## Transverse speed of sound and elastic constant C33 of crystals that contain calcium: calculated values

Calculations with SevenNet-0 in SevenNet provided the transverse speed of sound and elastic constant C33 of the 18 crystals that contain calcium collected in the following table. Unlike the other quantities, the mean atomic mass is determined by the formula alone and was not calculated.

```
crystal                 mean atomic mass (u)  transverse speed of sound (km/s)  C33 (GPa)
CaHf2PbO6 (P4/mmm)                      70.0                               3.2      327.4
SrCaTi2O6 (P4/mmm)                      31.9                               4.7      312.0
Ba2CaHf3O9 (P-3m1)                      66.3                               3.4      276.8
BaCaSn2O6 (P4/mmm)                      51.1                               3.5      257.4
Ca3Ru2O7 (I4/mmm)                       36.2                               2.8      235.4
CaLaAlO4 (I4mm)                         38.6                               3.8      218.8
CaTiO2F2 (R3m)                          26.3                               2.7      163.6
Ca2MgAsN (P4/mmm)                       38.7                               3.5      154.2
CaHgSO (P6_3mc)                         72.2                               2.2      120.7
Ba2Ca2Zn3HgO8 (P4/mmm)                  55.0                               2.4      120.1
Ca3Ag3As2P (P-62m)                      69.4                               2.0       98.0
RbCaCO3F (P-6m2)                        29.2                               2.7       92.6
CaMoSnO6 (P312)                         39.0                               2.7       89.9
Ca2SbF (P4/mmm)                         55.2                               2.3       76.2
CaHgC2O6 (R-3)                          36.1                               1.7       74.2
Cs2CaV4O12 (P4/mmm)                     36.9                               2.1       70.8
Ca2ClF3 (R3m)                           28.8                               2.9       65.7
CaCuSe2 (P4/mmm)                        65.4                               1.4       56.7
```

The highest elastic constant C33 in the table belongs to CaHf2PbO6, with 327.4 GPa. The lowest elastic constant C33 is that of CaCuSe2, with 56.7 GPa. In general, the elastic constant C33 tends to be higher where the transverse speed of sound is higher. A counterexample is provided by Ca2ClF3 and CaHgSO. With a transverse speed of sound of 2.9 km/s, Ca2ClF3 exceeds the 2.2 km/s of CaHgSO in this respect, yet its elastic constant C33 is lower: 65.7 GPa, as opposed to 120.7 GPa for CaHgSO. A further exception is found for CaLaAlO4 and CaHf2PbO6: CaLaAlO4 has the higher transverse speed of sound of the two (3.8 km/s against 3.2 km/s), yet its elastic constant C33 of 218.8 GPa is lower than that of CaHf2PbO6 (327.4 GPa). Taken as a group, the 13 crystals that contain oxygen reach a mean elastic constant C33 of 181.5 GPa. The mean for the rest of the table is 90.2 GPa.